The table lists electronic permittivity and lattice parameter b for 8 crystals of space group P2/c that contain oxygen. All values were calculated at the PBE level with VASP.

| crystal | electronic relative permittivity | b (Å) |
|---|---|---|
| HfGeO4 | 4.2 | 5.475 |
| HfTiO4 | 5.2 | 5.512 |
| ZrTiO4 | 5.4 | 5.536 |
| YTaO4 | 4.6 | 5.539 |
| NbBiO4 | 6.8 | 5.738 |
| ScNbO4 | 5.4 | 5.754 |
| ScTaO4 | 5.1 | 5.757 |
| Na3SbO4 | 3.3 | 6.677 |

The lattice parameter b ranges from 5.475 Å for HfGeO4 to 6.677 Å for Na3SbO4. The lattice parameter b does not follow the electronic permittivity in any obvious way.